### Surface energy and mean nearest-neighbour distance of films with (10-10) faces from calculation

Below are 10 films with (10-10) faces. Their surface energy and mean nearest-neighbour distance come from PET-OMat-S calculations carried out in UPET 0.3.1.

| crystal | crystal structure | film | surface energy (J/m²) | mean nearest-neighbour distance (Å) |
|---|---|---|---|---|
| ScAgGe(10-10) | P-62m | 15.7 Å | 1.30 | 2.718 |
| MnSb(10-10) | NiAs type | 7.1 Å | 0.77 | 2.677 |
| Ir(10-10) | hcp | 7.1 Å | 2.19 | 2.672 |
| AlAg(10-10) | P-3m1 | 5.1 Å | 0.68 | 2.660 |
| NiSb(10-10) | NiAs type | 13.7 Å | 0.89 | 2.553 |
| AlP(10-10) | NiAs type | 15.5 Å | 0.90 | 2.496 |
| TiGaNi(10-10) | P-62m | 17.4 Å | 2.11 | 2.491 |
| Ta2AlC(10-10) | P6_3/mmc | 13.3 Å | 2.85 | 2.315 |
| Hf2TiC3(10-10) | P-3m1 | 11.1 Å | 3.44 | 2.152 |
| Hf2TiCN2(10-10) | P-3m1 | 5.5 Å | 2.57 | 2.038 |

Among these crystals, Hf2TiCN2(10-10) has the smallest mean nearest-neighbour distance, 2.038 Å, while that of ScAgGe(10-10) is largest, 2.718 Å. A larger mean nearest-neighbour distance tends to go with a lower surface energy in this table.

The tendency does not hold for ScAgGe(10-10) and AlAg(10-10). Although ScAgGe(10-10) has the larger mean nearest-neighbour distance, 2.718 Å compared with 2.660 Å, its surface energy of 1.30 J/m² is higher than the 0.68 J/m² of AlAg(10-10). Another exception is Ir(10-10) compared with AlP(10-10). Although Ir(10-10) has the larger mean nearest-neighbour distance, 2.672 Å against 2.496 Å for AlP(10-10), it has a higher surface energy: 2.19 J/m² against 0.90 J/m².